Density and refractive index of crystals that contain silver

The workflow computed density and refractive index for 6 crystals that contain silver. It used PBEsol as the method and the unnamed code as the program. The results are collected in the following table.

```
crystal            density (g/cm³)  long-wavelength refractive index
AlAgO2 (P3m1)                  6.5                              2.39
Ag2H6SeSO10 (P1)               3.6                              1.72
Al2Ag2SeS3 (C2)                4.3                              2.54
Al2GaAg3S6 (P31m)              4.9                              2.99
Ca2AlAgS4 (I-42m)              2.8                              2.20
Mg2AlAgS4 (I-42m)              3.0                              2.24
```

Of all crystals in the table, AlAgO2 has the highest density, with 6.5 g/cm³. Ca2AlAgS4 has the lowest, with 2.8 g/cm³. In this table, a higher density tends to go with a higher refractive index. The tendency has exceptions. AlAgO2 and Al2Ag2SeS3 are an example of an exception. Although the density of AlAgO2 is higher, at 6.5 g/cm³ against 4.3 g/cm³, its refractive index is lower, at 2.39 against 2.54.